## Minimum optical phonon frequency, maximum zone-centre phonon frequency without LO shift and mean nearest-neighbour distance for a set of crystals of space group Pm that contain antimony

Below are calculated values of the minimum optical phonon frequency, maximum zone-centre phonon frequency without LO shift and mean nearest-neighbour distance for 8 crystals of space group Pm that contain antimony. The method is PBEsol, and the program is VASP 6.6.1.

```
crystal      min. optical phonon at Γ (cm⁻¹)  max. phonon at Γ, no LO shift (cm⁻¹)  mean nearest-neighbour distance (Å)
Pb3Sb                                  14.21                                 77.22                                3.270
GaIn3SbP3                              30.42                                320.22                                2.501
SbP3                                   94.69                                382.91                                2.353
Al4Sb2AsP                              56.89                                403.57                                2.474
Al2Ga2SbN3                             74.89                                812.23                                2.010
Al3GaSb2As2                            47.58                                347.24                                2.511
Ga2Sb2As3P                             44.03                                368.47                                2.456
Al2In2SbP3                             18.82                                373.01                                2.473
```

The mean nearest-neighbour distance is largest for Pb3Sb, with 3.270 Å. It is smallest for Al2Ga2SbN3, with 2.010 Å. In most cases, a larger mean nearest-neighbour distance goes with a lower maximum zone-centre phonon frequency without LO shift. Al4Sb2AsP does not fit the pattern when set beside Ga2Sb2As3P. Its mean nearest-neighbour distance is larger (2.474 Å against 2.456 Å). Its maximum zone-centre phonon frequency without LO shift is higher (403.57 cm⁻¹ against 368.47 cm⁻¹).